The following data cover 8 crystals of space group Fm-3m. Their Fermi velocity and density of states near the Fermi level were calculated with r2SCAN-L, using VASP.

| crystal | mean Fermi velocity (×10⁵ m/s) | DOS within 0.2 eV of the Fermi level (states/eV per atom) |
|---|---|---|
| SrMg3 | 5.35 | 0.633 |
| YMg3 | 6.45 | 0.442 |
| Si3Sn | 12.36 | 0.550 |
| Ag3Sn | 11.38 | 0.230 |
| Pd3Sn | 8.24 | 0.427 |
| CaMg3 | 6.29 | 0.556 |
| Ni3Sn | 4.63 | 0.708 |
| LaMg3 | 5.81 | 0.470 |

At 0.708 states/eV per atom, the density of states near the Fermi level of Ni3Sn is the highest in the table. The density of states near the Fermi level of Ag3Sn, at 0.230 states/eV per atom, is the lowest. The Fermi velocities and densities of states near the Fermi level broadly run in opposite directions: crystals with a higher Fermi velocity mostly show a lower density of states near the Fermi level. Si3Sn is an exception: its Fermi velocity is higher than that of YMg3 (12.36 ×10⁵ m/s against 6.45 ×10⁵ m/s), yet its density of states near the Fermi level is higher (0.550 states/eV per atom against 0.442 states/eV per atom).